### Notes on band gaps of crystals of space group Fm-3m that contain tin

This table holds the band gaps of 12 crystals of space group Fm-3m that contain tin, calculated with r2SCAN in GPAW. Before these calculations I had relaxed all crystal structures with PBEsol. Unlike the other columns, the mean atomic mass follows directly from the formula.

```
crystal    band gap (eV)  mean atomic mass (u)
Tl2SnCl6             2.8                 82.24
LaYSn6               0.0                117.51
Ba2TiSnO6            3.4                 53.72
Cs2SnCl6             3.2                 66.36
Ca6SnO8              3.9                 32.48
Ag2SnCl6             2.1                 60.79
Cs2SnBr6             1.7                 95.99
TiSnPb2O6            3.1                 67.70
Rb2SnCl6             3.0                 55.82
Rb2SnBr6             1.6                 85.45
SrCaSn2O6            2.4                 46.11
K2SnCl6              2.9                 45.51
```

- The band gap ranges from 0.0 eV for LaYSn6 to 3.9 eV for Ca6SnO8.
- As a rule in this table, a larger band gap goes together with a lower mean atomic mass.
- I note Cs2SnCl6 against SrCaSn2O6 as an exception: the band gap is 3.2 eV vs. 2.4 eV, so the band gap of Cs2SnCl6 is larger, while its mean atomic mass, 66.36 u, is higher than the 46.11 u I get for SrCaSn2O6.
- Likewise, Tl2SnCl6 does not follow the trend when set against Ag2SnCl6: with 2.8 eV its band gap is larger than the 2.1 eV of Ag2SnCl6, and still its mean atomic mass is higher (82.24 u vs. 60.79 u).
- The band gap grows steadily down the group: K2SnCl6 2.9 eV, Rb2SnCl6 3.0 eV, Cs2SnCl6 3.2 eV.